Using the unnamed code at the PBEsol level, we have calculated the mean nearest-neighbour distance and density of 19 crystals of space group Cm that contain oxygen, and the table below sets them side by side.

```
crystal     mean nearest-neighbour distance (Å)  density (g/cm³)
La5LuO9                                    2.32             7.26
Na5In3O4                                   2.11             3.50
Zn2AlAgS3O                                 2.10             4.43
YScO3                                      2.09             4.54
Sc4In2O9                                   2.08             5.37
Mg5CdO6                                    2.03             3.87
MgZn2Cd2O5                                 2.01             5.74
LaScTa2O8                                  1.98             7.02
HfTiNb2O8                                  1.97             6.02
MgZn3O4                                    1.97             5.00
LuScTa2O8                                  1.96             7.66
Zn2AlAgSO3                                 1.95             5.24
YSc2GaSiO8                                 1.91             4.44
W3GeSn2O15                                 1.90             7.19
ScAlO3                                     1.89             3.73
W3Ge2SnO15                                 1.87             7.08
AlGa3O6                                    1.86             5.39
NbV3O8                                     1.84             4.41
AlGaO3                                     1.83             4.81
```

In the table, LuScTa2O8 has the highest density and Na5In3O4 the lowest, with values of 7.66 g/cm³ and 3.50 g/cm³ respectively. Comparing the density with the mean nearest-neighbour distance, we find no clear pattern connecting the two for these crystals.